**Transverse speed of sound, lattice parameter a and shear modulus of crystals with the cubic Laves structure**

The transverse speed of sound, lattice parameter a and shear modulus of 8 crystals with the cubic Laves structure fill the table below. None of these numbers is measured. MACE computes them all with MACE-MPA-0.

| crystal | transverse speed of sound (km/s) | a (Å) | shear modulus (GPa) |
|---|---|---|---|
| CaAl2 | 4.1 | 7.980 | 41.0 |
| BaAl2 | 2.7 | 8.530 | 30.5 |
| ZrZn2 | 2.6 | 7.372 | 50.9 |
| Mg2Hf | 2.5 | 8.018 | 37.9 |
| TaFe2 | 2.2 | 6.821 | 61.4 |
| KAs2 | 2.1 | 8.346 | 19.3 |
| KSb2 | 1.6 | 9.188 | 12.2 |
| KBi2 | 1.1 | 9.597 | 8.3 |

The table shows an opposing tendency: a higher shear modulus usually goes with a smaller lattice parameter a. Compare BaAl2 with KAs2. The shear modulus is higher for BaAl2, 30.5 GPa against 19.3 GPa, and still the lattice parameter a of BaAl2 is larger: 8.530 Å against 8.346 Å. Swapping one element for its heavier neighbour in the same group lowers the shear modulus each time: KAs2 19.3 GPa, KSb2 12.2 GPa, KBi2 8.3 GPa. On average, the shear modulus comes to 13.3 GPa for the 3 crystals that contain potassium and to 44.3 GPa for the rest. No crystal here has a shear modulus above that of TaFe2, 61.4 GPa, and none falls below that of KBi2, 8.3 GPa.